# Calculated change in volume per atom, distance to the site's neighbours and substitution energy for point defects in crystals that contain magnesium

I ran SevenNet-l3i5 calculations in SevenNet for 12 point defects in crystals that contain magnesium and collected their change in volume per atom, distance to the site's neighbours and substitution energy in the table below.

| crystal | crystal structure | defect | change in volume (%) | mean distance to neighbours (Å) | substitution energy (eV) |
|---|---|---|---|---|---|
| MgSn2Se2S | P-3m1 | Cl-doped, cell of 24 atoms | 1.561 | 3.05 | -0.3 |
| MgZnO2 | R-3m | Cl-doped, +2.4% biaxial strain in the (0001) plane, cell of 28 atoms | 3.069 | 2.39 | 4.0 |
| Mg2CdSeS2 | Cmc2_1 | Au-doped, cell of 36 atoms | 0.307 | 2.66 | 3.3 |
| Sr2MgReO6 | Fm-3m | N-doped, cell of 40 atoms | 0.432 | 1.97 | 3.0 |
| MgF2 | rutile | H-doped, cell of 24 atoms | -0.086 | 2.00 | 5.5 |
| Mg3Zn2CdO6 | P3m1 | N-doped, cell of 36 atoms | -0.221 | 2.03 | 4.0 |
| Mg2MnSe3 | Immm | Cl-doped, cell of 36 atoms | 0.352 | 2.84 | -0.4 |
| SrMg2N2 | P-3m1 | C-doped, cell of 30 atoms | 2.013 | 2.30 | 3.3 |
| Mg2Zn2Hg3Te7 | Cm | Al-doped, cell of 28 atoms | 0.341 | 2.69 | 0.1 |
| MgIn2S4 | spinel | Na-doped, cell of 28 atoms | 1.786 | 2.64 | 1.1 |
| MgCu2 | cubic Laves | Ni-doped, cell of 24 atoms | -0.820 | 2.47 | -0.2 |
| Mg3ZnO4 | C2/m | Ga-doped, cell of 32 atoms | 1.505 | 2.17 | 1.3 |

H-doped MgF2 has the highest substitution energy in the table, at 5.5 eV, and Cl-doped Mg2MnSe3 the lowest substitution energy, at -0.4 eV. I see a tendency for the substitution energy to run against the distance to the site's neighbours: where the distance to the site's neighbours is larger, the substitution energy is mostly lower.

An example against the trend: Cl-doped MgZnO2 has a larger distance to the site's neighbours than N-doped Sr2MgReO6, 2.39 Å compared with 1.97 Å, and still a higher substitution energy, 4.0 eV compared with 3.0 eV. The distance to the site's neighbours of N-doped Sr2MgReO6, 1.97 Å, is close to that of H-doped MgF2, 2.00 Å. Their substitution energies are not close: 3.0 eV for N-doped Sr2MgReO6 and 5.5 eV for H-doped MgF2. All defects here are neutral. Their energies refer to atoms exchanged with the pure elements.